## Calculated formation energy and volume per atom for crystals of space group P-6m2 that contain antimony

For 9 crystals of space group P-6m2 that contain antimony, formation energy and volume per atom were calculated with PET-MAD-S 1.6 in UPET, and the table gives the results.

| crystal | formation energy (eV/atom) | volume per atom (Å³) |
|---|---|---|
| BiSbS4 | 0.065 | 23.456 |
| InPd2Sb | -0.486 | 20.254 |
| BaZnGeSb2 | -0.376 | 32.950 |
| Mo2SbP | -0.220 | 16.827 |
| InAg2Sb | 0.044 | 23.162 |
| Ti4InSbC2 | -0.829 | 14.951 |
| InCu2Sb | -0.026 | 18.710 |
| BaPtSb | -1.101 | 29.759 |
| Ag6BiSb | 0.161 | 21.847 |

In these data, formation energy does not follow volume per atom in any clear way.